The band gap, maximum atomic spin moment and volume per atom of crystals of space group P-1

Below you will find 6 crystals of space group P-1. Their band gap, maximum atomic spin moment and volume per atom were calculated with r2SCAN, and VASP was the program used.

```
crystal        band gap (eV)  max. spin moment of an atom (μB)  volume per atom (Å³)
Mg2ZnCoF8               1.95                               2.8                  11.1
MnCuO2                  0.88                               3.7                  11.5
Ba2LaRuO6               0.98                               2.1                  15.7
Mg4Zn2CoNiF16           1.98                               2.8                  11.1
BaFe2P2O8               0.35                               3.6                  12.3
MgZn2CoF8               1.95                               2.8                  11.4
```

The 3 crystals that contain oxygen have a mean volume per atom of 13.2 Å³. For the others, the mean is 11.2 Å³. Next, compare band gap and volume per atom. In this table, a larger band gap usually goes along with a smaller volume per atom. Exceptions do occur, such as Ba2LaRuO6 compared with MnCuO2. With 0.98 eV against 0.88 eV, Ba2LaRuO6 has the larger band gap, but its volume per atom (15.7 Å³) is larger than that of MnCuO2 (11.5 Å³).

One caution: a calculation like this cannot show that all of these crystals can be made, and some of them exist only on paper.